Table of calculated densities of states near the Fermi level: crystals that contain palladium

The values in this table come from LDA (VWN) calculations in FLEUR MaX-R8.1 and cover the densities of states near the Fermi level of 13 crystals that contain palladium. A relaxation with PBE precedes these calculations and supplies the crystal structures. Unlike the other columns, the mean atomic mass requires no calculation beyond the formula.

| crystal | DOS within 0.2 eV of the Fermi level (states/eV per atom) | mean atomic mass (u) |
|---|---|---|
| Cu3Pd7 (C2) | 1.28 | 93.56 |
| PdRu4 (P-3m1) | 0.98 | 102.14 |
| Co5Pd (P-6m2) | 0.95 | 66.85 |
| FeNiPdPt (Pmmm) | 0.93 | 104.01 |
| Mn6PdIr (P-6m2) | 0.76 | 78.53 |
| PdWGe (P-62m) | 0.71 | 120.96 |
| HfPdWSi (Pmmm) | 0.56 | 124.21 |
| In2Pd2Bi (P3m1) | 0.46 | 130.29 |
| Co3PdSi4 (R3) | 0.43 | 49.44 |
| Ag3Pd3Sn2 (Pmm2) | 0.42 | 110.04 |
| NiPdSi2 (P2_1/m) | 0.35 | 55.32 |
| Al4CuPd (P4/mmm) | 0.35 | 46.32 |
| PdPtSi2 (P2_1/m) | 0.27 | 89.42 |

Of all entries, Cu3Pd7 reaches the highest density of states near the Fermi level (1.28 states/eV per atom), while PdPtSi2 shows the lowest (0.27 states/eV per atom). We find no clear link between the density of states near the Fermi level and the mean atomic mass in this set. For the 4 crystals that contain silicon, the mean density of states near the Fermi level comes to 0.40 states/eV per atom. The remaining crystals average 0.76 states/eV per atom.